### Crystals that contain cadmium compared by band gap and formation energy

This table gives calculated band gap and formation energy of 13 crystals that contain cadmium. The calculations were done with PBE in VASP 6.6.1. Unlike the other values, the mean atomic mass comes directly from the formula.

| crystal | structure | band gap (eV) | formation energy (eV/atom) | mean atomic mass (u) |
|---|---|---|---|---|
| Cd10TeSe8S | C222 | 0.50 | -0.60 | 96 |
| Cd2AuPtGe2 | R-3m | 0.00 | -0.18 | 127 |
| CdSnTe3 | R3m | 0.00 | -0.17 | 123 |
| Cd3Ni2Ag2Sn3 | Pm | 0.00 | -0.03 | 103 |
| Mg2Zn3Cd2Se7 | R3m | 0.85 | -0.82 | 73 |
| In4CdAs4O | R3m | 0.00 | -0.34 | 89 |
| ZnCd3Te2Se2 | Cm | 0.40 | -0.53 | 102 |
| MgCdTeS | Cm | 1.41 | -0.81 | 74 |
| Zn2BeCdTe2Se2 | Cmm2 | 1.12 | -0.51 | 83 |
| Cs2CdPbBr6 | P4/mmm | 1.41 | -1.36 | 106 |
| CdSnTeSe | P4/mmm | 0.00 | -0.35 | 109 |
| ZnCdPb4O6 | Cm | 1.44 | -1.04 | 92 |
| Mg3Cd3P4 | P-42m | 0.32 | -0.19 | 53 |

In general, the band gap decreases as the formation energy increases, though not in every case. The trend does not always hold. Zn2BeCdTe2Se2 has a higher formation energy than Cd10TeSe8S (-0.51 eV/atom against -0.60 eV/atom), yet its band gap is larger: 1.12 eV compared with 0.50 eV. The mean formation energy is -0.18 eV/atom among the 3 crystals that contain tin and -0.64 eV/atom among the others.